Computed minimum optical phonon frequency, maximum zone-centre phonon frequency without LO shift and volume per atom of selected crystals that contain bismuth

Listed are 10 crystals that contain bismuth together with their minimum optical phonon frequency, maximum zone-centre phonon frequency without LO shift and volume per atom. The values were calculated in SevenNet with SevenNet-l3i5.

| crystal | structure | min. optical phonon at Γ (cm⁻¹) | max. phonon at Γ, no LO shift (cm⁻¹) | volume per atom (Å³) |
|---|---|---|---|---|
| AlSn2BiO6 | Fm-3m | −219.59 | 679.58 | 13.130 |
| TaPb2BiO6 | I4/m | −119.00 | 727.48 | 15.396 |
| Li2BiSbTe4 | Pmma | −116.26 | 205.94 | 29.994 |
| Ag3Bi2SbSe6 | P-3m1 | −42.26 | 161.19 | 24.976 |
| Ti6BiSb | P-6m2 | 73.67 | 226.83 | 18.251 |
| AlPb2BiO6 | Fm-3m | −171.90 | 684.59 | 13.281 |
| BiAsO4 | Cmmm | 63.34 | 648.71 | 13.169 |
| LiNb2BiO6 | P4/mmm | −172.53 | 708.79 | 13.221 |
| Fe2BiP | P-6m2 | 87.52 | 315.95 | 16.063 |
| Ni3Bi4 | C2/m | 55.98 | 152.32 | 21.157 |

- In general, a higher maximum zone-centre phonon frequency without LO shift goes together with a smaller volume per atom in this set, although the relation is not strict.
- An exception is TaPb2BiO6 compared with AlSn2BiO6: its maximum zone-centre phonon frequency without LO shift is higher, 727.48 cm⁻¹ against 679.58 cm⁻¹, yet its volume per atom, 15.396 Å³, is larger than the 13.130 Å³ of AlSn2BiO6.
- The same departure is seen for Li2BiSbTe4 relative to Ni3Bi4: with 205.94 cm⁻¹ against 152.32 cm⁻¹, Li2BiSbTe4 has the higher maximum zone-centre phonon frequency without LO shift, and yet its volume per atom (29.994 Å³) is larger than that of Ni3Bi4 (21.157 Å³).
- At the upper end of the volume per atom values stands Li2BiSbTe4, with 29.994 Å³. At the lower end stands AlSn2BiO6, with 13.130 Å³.

An imaginary phonon frequency is shown in the table as a negative value. Such a frequency indicates that the structure does not represent a stable form.